## Results for point defects in crystals that contain nitrogen: density of states near the Fermi level, defect formation energy and outward shift of the neighbours

For 15 point defects in crystals that contain nitrogen, the table gives the density of states near the Fermi level, defect formation energy and outward shift of the neighbours as calculated with PBEsol in VASP 6.6.1.

| crystal | crystal structure | defect | DOS within 0.4 eV of the Fermi level (states/eV per atom) | defect formation energy (eV) | mean outward shift of neighbours (Å) |
|---|---|---|---|---|---|
| Cu2NF | P-4m2 | N vacancy, cell of 31 atoms | 0.4 | -1.248 | -0.23 |
| GaInSbN | R3m | Ga-on-In antisite, cell of 28 atoms | 0.2 | 0.157 | -0.21 |
| Hf2Nb2PC2N | I4/mmm | P vacancy, cell of 31 atoms | 0.4 | -0.427 | -0.09 |
| ZrMoN2 | P-6m2 | Mo-on-Zr antisite, cell of 36 atoms | 0.3 | 1.985 | -0.05 |
| Ta2NbN3 | Pmm2 | N vacancy (site 2 of 4), cell of 23 atoms | 0.2 | 3.769 | -0.02 |
| HfNbCN | R3m | Nb-on-Hf antisite, cell of 28 atoms | 0.3 | 1.180 | -0.01 |
| TaMoN2 | P3m1 | Mo-on-Ta antisite (site 2 of 2), cell of 32 atoms | 0.3 | 0.791 | 0.00 |
| TaNbN2 | Pmm2 | Nb-on-Ta antisite (site 1 of 2), cell of 24 atoms | 0.1 | -0.033 | 0.01 |
| ZrHf3CN3 | Pmm2 | N vacancy (site 2 of 3), cell of 31 atoms | 0.3 | 3.837 | 0.06 |
| ZrTiN2 | P-6m2 | Zr vacancy, cell of 35 atoms | 0.3 | 4.083 | 0.07 |
| HfTi3C2N2 | Pmm2 | N vacancy (site 1 of 2), cell of 31 atoms | 0.3 | 3.277 | 0.08 |
| ZrTi3N4 | Pm-3m | Ti vacancy, cell of 31 atoms | 0.4 | 3.582 | 0.08 |
| Zr2TaC2N | I4/mmm | N vacancy, cell of 29 atoms | 0.3 | 2.400 | 0.10 |
| ZrHfCN | P3m1 | Hf vacancy, cell of 35 atoms | 0.3 | 6.767 | 0.12 |
| Zr6C5N | P-3m1 | Zr vacancy (site 1 of 3), cell of 35 atoms | 0.2 | 7.328 | 0.14 |

The largest outward shift of the neighbours in the table belongs to the Zr vacancy in Zr6C5N, the smallest outward shift of the neighbours to the N vacancy in Cu2NF. As a tendency, the outward shift of the neighbours is larger in those crystals whose defect formation energy is higher. Compare the Mo-on-Zr antisite in ZrMoN2 and the Nb-on-Ta antisite in TaNbN2: the first has the higher defect formation energy, 1.985 eV against -0.033 eV, but its outward shift of the neighbours is smaller, -0.05 Å against 0.01 Å. The comparison of the N vacancy in ZrHf3CN3 with the N vacancy in Zr2TaC2N gives one more exception. The defect formation energy is higher for the N vacancy in ZrHf3CN3 (3.837 eV) than for the N vacancy in Zr2TaC2N (2.400 eV), whereas the N vacancy in ZrHf3CN3's outward shift of the neighbours of 0.06 Å is smaller than the 0.10 Å found for the N vacancy in Zr2TaC2N. Averaged over the 7 crystals that contain zirconium, the outward shift of the neighbours is 0.07 Å. Over the remaining crystals it is -0.06 Å.